# A computational survey of effective hole mass, minimum direct gap and effective electron mass in crystals that contain selenium

Calculated values of the effective hole mass, minimum direct gap and effective electron mass are presented for 9 crystals that contain selenium. The calculations were carried out with the unnamed plane-wave code at the HSE06 level. All structures had been optimised with r2SCAN before the present calculations. Unlike the other columns, the mean atomic mass is determined by the formula and not by calculation.

<table>
<tr><th>crystal</th><th>mean atomic mass (u)</th><th>hole mass (mₑ)</th><th>minimum direct gap (eV)</th><th>electron mass (mₑ)</th></tr>
<tr><td>MgPb2Te2Se (I4/mmm)</td><td>129</td><td>0.154</td><td>1.540</td><td>0.2</td></tr>
<tr><td>LaInSe3 (Pnma)</td><td>98</td><td>0.423</td><td>1.608</td><td>0.4</td></tr>
<tr><td>CdAg2GeSe4 (I-42m)</td><td>90</td><td>0.239</td><td>0.846</td><td>0.1</td></tr>
<tr><td>MgAg2SnSe4 (I-42m)</td><td>84</td><td>0.314</td><td>1.016</td><td>0.1</td></tr>
<tr><td>CdAg2SiSe4 (I-42m)</td><td>84</td><td>0.730</td><td>1.429</td><td>0.1</td></tr>
<tr><td>Al4CdAs4Se (R3m)</td><td>60</td><td>0.302</td><td>2.383</td><td>0.3</td></tr>
<tr><td>CdCu2SiSeS3 (Cm)</td><td>55</td><td>0.487</td><td>2.091</td><td>0.2</td></tr>
<tr><td>GaPSe2S2 (C2)</td><td>54</td><td>0.749</td><td>3.009</td><td>0.8</td></tr>
<tr><td>ScPSe2S2 (C2)</td><td>50</td><td>1.165</td><td>1.910</td><td>0.9</td></tr>
</table>

A larger effective electron mass is, for the most part, accompanied by a larger minimum direct gap. Comparing LaInSe3 with CdCu2SiSeS3 illustrates a departure from the trend. With an effective electron mass of 0.4 mₑ against 0.2 mₑ, LaInSe3 might be expected to follow the pattern, yet its minimum direct gap of 1.608 eV is smaller than the 2.091 eV found for CdCu2SiSeS3. Among the 3 crystals that contain sulfur, the mean effective electron mass is 0.6 mₑ. The remaining crystals have a mean of 0.2 mₑ.